Crystals of space group P-6m2 that contain silver: elastic constant C44 and density

Calculations with PET-OMat-S in UPET provide the elastic constant C44 and density of the 10 crystals of space group P-6m2 that contain silver shown in the table below. The column of mean atomic mass is obtained from the formula of each crystal rather than from the calculations.

```
crystal     C44 (GPa)  mean atomic mass (u)  density (g/cm³)
TiAl2Ag            70                 52.43             5.23
NdFeAgSi3          44                 65.37             6.55
TiGa2Ag            66                 73.80             7.28
CuAgSn2            27                102.21             7.80
Cu2AgSb            26                 89.18             8.13
In2AgAuSn2          5                128.65             8.78
CdNi2Ag2Ge         22                 86.36             9.31
AgAu2Sn            22                155.13            11.46
Ag3Au3Sb2          17                144.75            12.11
TiAgPt2            38                136.47            13.97
```

- The elastic constant C44 ranges from 5 GPa for In2AgAuSn2 to 70 GPa for TiAl2Ag.
- As a rule, though with some exceptions, the crystals with a higher mean atomic mass are those with a lower elastic constant C44.
- TiAgPt2 departs from this tendency. Its mean atomic mass is higher than that of CdNi2Ag2Ge (136.47 u against 86.36 u), yet its elastic constant C44 is higher (38 GPa against 22 GPa).
- Separating out the 3 crystals that contain titanium gives a mean elastic constant C44 of 58 GPa for this group and 23 GPa for the others.

Calculations of this kind do not establish whether all of these crystals can be made, and some of them exist only on paper.